I ran PBE calculations in GPAW for 6 crystals of space group P3m1, and the table below gives the density, volume per atom and effective electron mass that came out of them.

```
crystal     density (g/cm³)  volume per atom (Å³)  electron mass (mₑ)
LiCrAsBr               4.54                  19.5               1.003
SrGaSiH                4.04                  19.2               0.274
Sc3AlIn2N6             4.60                  14.3               0.260
AlGaInN3               5.45                  12.9               0.117
HgPbTe2                6.52                  42.2               0.103
AlIn2N3                5.84                  14.2               0.067
```

The density and the effective electron mass broadly run against each other here, so that a higher density usually comes with a smaller effective electron mass. LiCrAsBr and SrGaSiH go against the trend. With a density of 4.54 g/cm³, LiCrAsBr lies above SrGaSiH at 4.04 g/cm³, while its effective electron mass is larger, at 1.003 mₑ against 0.274 mₑ.

LiCrAsBr comes out with the largest effective electron mass in the table (1.003 mₑ), and AlIn2N3 with the smallest effective electron mass (0.067 mₑ). The 3 crystals that contain indium have a mean effective electron mass of 0.148 mₑ, while the others average 0.460 mₑ. With a density of 4.54 g/cm³, LiCrAsBr is almost level with Sc3AlIn2N6 at 4.60 g/cm³, but the effective electron mass is 1.003 mₑ for LiCrAsBr and 0.260 mₑ for Sc3AlIn2N6.